Crystals that contain gallium compared by mean nearest-neighbour distances

Using UPET 0.3.1 and PET-OMAD-S, I worked out the mean nearest-neighbour distances of 9 crystals that contain gallium. The results are gathered in the table. No calculation lies behind the mean atomic mass. The formula fixes it.

<table>
<tr><th>crystal</th><th>structure</th><th>mean atomic mass (u)</th><th>mean nearest-neighbour distance (Å)</th></tr>
<tr><td>Ga2CuAgSe4</td><td>I-4</td><td>78.34</td><td>2.43</td></tr>
<tr><td>ScGaN2</td><td>R3m</td><td>35.67</td><td>1.99</td></tr>
<tr><td>AlGa2InP4</td><td>Amm2</td><td>50.64</td><td>2.38</td></tr>
<tr><td>GaInSbP</td><td>P4mm</td><td>84.32</td><td>2.59</td></tr>
<tr><td>GaIn5As6</td><td>P3m1</td><td>91.11</td><td>2.59</td></tr>
<tr><td>Ga4Sb2AsP</td><td>Cm</td><td>78.54</td><td>2.46</td></tr>
<tr><td>LiGaS2</td><td>P2_1</td><td>35.20</td><td>2.26</td></tr>
<tr><td>Ga2AsP</td><td>P2_13</td><td>61.34</td><td>2.38</td></tr>
<tr><td>HfGa2</td><td>I4_1/amd</td><td>105.98</td><td>2.75</td></tr>
</table>

I see a general tendency for the mean atomic mass to be higher when the mean nearest-neighbour distance is larger. It is a tendency, not a law. The rule does not hold for LiGaS2 compared with ScGaN2. Its mean nearest-neighbour distance is larger (2.26 Å versus 1.99 Å), but its mean atomic mass is lower (35.20 u versus 35.67 u). The largest mean nearest-neighbour distance in the table belongs to HfGa2, at 2.75 Å, and the smallest to ScGaN2, at 1.99 Å.